For each of 10 point defects in crystals that contain silicon, the workflow calculated the distance to the site's neighbours, substitution energy and change in volume per atom with LDA, using CP2K 2026.2. The results are collected in the following table.

| crystal | crystal structure | defect | mean distance to neighbours (Å) | substitution energy (eV) | change in volume (%) |
|---|---|---|---|---|---|
| Si3Ge2C | P3m1 | Sb-doped, cell of 24 atoms | 2.48 | 1.167 | 2.5 |
| Si4Ge3C | R3m | Co-doped, cell of 32 atoms | 1.77 | 1.075 | -2.0 |
| Si3Ge2 | Cm | Sb-doped, cell of 30 atoms | 2.57 | 0.974 | 1.7 |
| Si5Ge3 | P3m1 | B-doped, cell of 32 atoms | 2.10 | 0.789 | -2.7 |
| SiGe3Sn2 | P3m1 | Sb-doped, cell of 24 atoms | 2.70 | 0.679 | 2.4 |
| ZnSiAsP | Cc | Ge-doped, cell of 32 atoms | 2.35 | 0.289 | 0.6 |
| Si7Sn | Amm2 | Al-doped, cell of 32 atoms | 2.39 | 0.270 | -1.0 |
| SiGe3 | P-6m2 | P-doped, cell of 32 atoms | 2.36 | 0.222 | -0.6 |
| SiSn2C | P-4m2 | Ga-doped, cell of 32 atoms | 2.24 | -0.231 | -1.5 |
| CoNi3Si8 | Pmmm | Fe-doped, cell of 24 atoms | 2.27 | -0.361 | -0.5 |

Looking at the substitution energy column, Sb-doped Si3Ge2C stands at the top with 1.167 eV, whereas Fe-doped CoNi3Si8, at -0.361 eV, has the lowest substitution energy of the table. In this table, substitution energy and change in volume per atom show no clear relation to each other. For the 6 entries that contain germanium, the substitution energy averages 0.818 eV, compared with -0.008 eV for all other entries.

The defect energies are for neutral defects, where atoms are exchanged with the pure elements.